The table below gives the volume per atom, minimum direct gap and density of 10 crystals that contain tantalum, calculated with r2SCAN+rVV10 in VASP. The mean atomic mass follows from the formula of each crystal and was not calculated.

```
crystal     structure  volume per atom (Å³)  mean atomic mass (u)  minimum direct gap (eV)  density (g/cm³)
TaTl3O4         I-43m                 19.69                   107                     3.11              9.0
Ta2O5              Cm                 12.73                    63                     3.65              8.2
Ta2O5            Cmmm                 13.80                    63                     3.28              7.6
TaSn2BiO6        Pmm2                 16.08                    72                     1.98              7.5
BaLi2Ta2O7     I4/mmm                 11.91                    52                     3.01              7.3
Sr2TaBiO6        Pmm2                 16.55                    66                     2.51              6.6
Li3TaO4         I-43m                  9.19                    33                     4.92              6.0
K2TaNbO6       P4/mmm                 12.85                    45                     2.30              5.8
Li2TaNbO6          C2                 11.62                    38                     4.09              5.5
Na2TaNbO6          C2                 13.21                    42                     4.40              5.2
```

In most cases, going to a crystal with a larger volume per atom also brings a higher mean atomic mass. Na2TaNbO6 and Ta2O5 (Cm) run against this: Na2TaNbO6 has the larger volume per atom (13.21 Å³ against 12.73 Å³), yet its mean atomic mass is lower (42 u against 63 u).